For 14 crystals that contain calcium, the formation energy and density of states near the Fermi level were calculated with PBE using CP2K 2026.2, and the results are collected in the table.

| crystal | formation energy (eV/atom) | DOS within 0.2 eV of the Fermi level (states/eV per atom) |
|---|---|---|
| Ca2HfRuO6 (C2/m) | -2.591 | 0.3 |
| CaTaNb2O6 (Amm2) | -2.282 | 0.3 |
| CaIrO3 (I4/mcm) | -1.601 | 0.5 |
| Ca3GeN (Pm-3m) | -0.722 | 0.8 |
| CaSn (Cmcm) | -0.622 | 0.5 |
| Ca3GeP (Pm-3m) | -0.590 | 0.9 |
| Ca4InBi (P4mm) | -0.519 | 0.7 |
| CaNiGeH (P4/nmm) | -0.475 | 0.4 |
| CaAl2GaAs (P3m1) | -0.418 | 0.2 |
| CaZrCu2Sn2 (R3m) | -0.383 | 0.2 |
| CaLi4CdGe2 (R-3m) | -0.322 | 0.2 |
| CaZrSi2As2 (Imm2) | -0.319 | 0.5 |
| CaAl2 (cubic Laves) | -0.317 | 0.5 |
| CaZrSi2Ge2 (Imm2) | -0.260 | 0.4 |

The highest formation energy in the table was found for CaZrSi2Ge2 (-0.260 eV/atom), the lowest formation energy for Ca2HfRuO6 (-2.591 eV/atom). Comparing the formation energy with the density of states near the Fermi level gave no clear pattern for the crystals in the table.

CaLi4CdGe2 and CaZrSi2As2 had nearly the same formation energy (-0.322 eV/atom and -0.319 eV/atom) but a clearly different density of states near the Fermi level: 0.2 states/eV per atom against 0.5 states/eV per atom. Splitting the table gave a mean formation energy of -2.158 eV/atom for the 3 crystals that contain oxygen and of -0.450 eV/atom for the rest.